Calculated Debye temperature, formation energy and shear modulus for crystals of space group Imm2

These 7 crystals of space group Imm2 are listed with their Debye temperature, formation energy and shear modulus, which we calculated with PET-MAD-S 1.6 in UPET.

| crystal | elastic Debye temperature (K) | formation energy (eV/atom) | shear modulus (GPa) |
|---|---|---|---|
| PdPtBr8 | 125.7 | -0.375 | 7 |
| Zn3CdHgSe5 | 221.3 | -0.714 | 23 |
| Ga3Sb2As | 273.4 | -0.292 | 33 |
| Al2In3P5 | 352.9 | -0.505 | 36 |
| AlGa3InAs5 | 310.5 | -0.452 | 37 |
| Al5As4P | 406.1 | -0.636 | 41 |
| TaNbTeC | 380.7 | -0.083 | 89 |

The highest formation energy belongs to TaNbTeC, at -0.083 eV/atom, and the lowest formation energy to Zn3CdHgSe5, at -0.714 eV/atom. Plot formation energy against shear modulus for this set and you get a scatter without an obvious trend.